In this section I turn to 9 point defects in crystals that contain phosphorus. Their distance to the site's neighbours and change in volume per atom, as listed below, come from calculations with PET-MAD-S 1.6 that I carried out in UPET.

```
crystal     crystal structure                      defect  mean distance to neighbours (Å)  change in volume (%)
AlGaSbP                  P3m1  Pb-doped, cell of 36 atoms                             2.76                 1.882
TaNbP2                   Pmm2                       25% S                             2.53                -1.154
Ga3SbP2                  P3m1                      25% Te                             2.75                 1.132
TaP                    I4_1md                      10% Nb                             2.54                 0.247
ScP                 rock salt                    6.25% Zr                             2.66                -0.204
ZrRuP                    Pnma                    12.5% As                             2.66                 0.812
Zn3Cu3P4                P-43m                     6.25% S                             2.46                 0.329
Nb2AsP                   Imm2                      20% Ge                             2.61                 0.028
Al5GaAs2P4                 Cm  Te-doped, cell of 36 atoms                             2.82                 2.259
```

I find that change in volume per atom and distance to the site's neighbours tend to rise together: where the change in volume per atom is larger, the distance to the site's neighbours is usually larger as well. I note an exception in Zn3Cu3P4 with 6.25% S and ScP with 6.25% Zr. Although Zn3Cu3P4 with 6.25% S has a larger change in volume per atom (0.329 %) than ScP with 6.25% Zr (-0.204 %), its distance to the site's neighbours of 2.46 Å is smaller than the 2.66 Å found for ScP with 6.25% Zr. Among the crystals that contain gallium, of which there are 3, the distance to the site's neighbours averages 2.78 Å, while among the rest it averages 2.58 Å.